# Shear modulus and elastic constant C44 of crystals of space group R-3: calculated values

The table lists the shear modulus and elastic constant C44 of 9 crystals of space group R-3, as calculated with PET-MAD-S 1.6 in UPET 0.3.1.

```
crystal    shear modulus (GPa)  C44 (GPa)
LiBiCl6                     10      10.61
Li2MoGeS6                   30      26.97
ZnSnO3                      54      36.01
Si                          64      62.32
ZnGeO3                      65      32.43
ZnSiO3                      80      35.90
MgSnO3                      87      79.51
MgTiO3                      92      83.54
Zr3CN                      105     105.21
```

Where the elastic constant C44 is higher, the shear modulus is mostly higher too. An exception is found in ZnSnO3 and ZnGeO3: the elastic constant C44 of ZnSnO3 is higher (36.01 GPa against 32.43 GPa), yet its shear modulus is lower (54 GPa against 65 GPa). When one element is replaced by heavier members of its group, the elastic constant C44 varies without a consistent direction: ZnSiO3 35.90 GPa, ZnGeO3 32.43 GPa, ZnSnO3 36.01 GPa. The elastic constant C44 ranges from 10.61 GPa for LiBiCl6 to 105.21 GPa for Zr3CN.